## Elastic constant C13, shear modulus, mean nearest-neighbour distance and density of crystals that contain indium

For each of 12 crystals that contain indium, the following table gives the elastic constant C13, shear modulus, mean nearest-neighbour distance and density as calculated with SevenNet-0 in SevenNet.

| crystal | C13 (GPa) | shear modulus (GPa) | mean nearest-neighbour distance (Å) | density (g/cm³) |
|---|---|---|---|---|
| InAuBi (P4/nmm) | 41 | 7.07 | 2.96 | 10.47 |
| In5Ni4Cu (P4/m) | 120 | 13.24 | 2.71 | 9.14 |
| YInO3 (R32) | 101 | 55.01 | 2.21 | 5.89 |
| Sc2InN3 (P-3m1) | 105 | 84.39 | 2.26 | 5.75 |
| YInN2 (P3m1) | 91 | 31.97 | 2.22 | 5.57 |
| ScGa2InO6 (P3m1) | 100 | 47.89 | 2.04 | 5.49 |
| GaInSe3 (P6_3/mmc) | 40 | 12.37 | 2.62 | 5.42 |
| GaInSb2 (P3m1) | 26 | 12.53 | 2.75 | 5.34 |
| ScInCu2O4 (P312) | 97 | 31.96 | 1.93 | 5.33 |
| AlInB2N4 (P3m1) | 102 | 37.85 | 1.69 | 4.86 |
| In6AsP5 (P-4m2) | 39 | 27.97 | 2.59 | 4.73 |
| AlGaIn3P5 (R3m) | 41 | 27.87 | 2.46 | 4.10 |

Among these crystals, Sc2InN3 has the highest shear modulus, 84.39 GPa, and InAuBi the lowest shear modulus, 7.07 GPa. Moving to entries with a higher shear modulus, one usually finds that the mean nearest-neighbour distance is smaller.

This does not hold for Sc2InN3 compared with ScInCu2O4. With a higher shear modulus, 84.39 GPa versus 31.96 GPa, Sc2InN3 nonetheless has a larger mean nearest-neighbour distance, 2.26 Å versus 1.93 Å. Averaged over the 3 entries that contain scandium, the shear modulus is 54.75 GPa, whereas the remaining crystals average 25.10 GPa.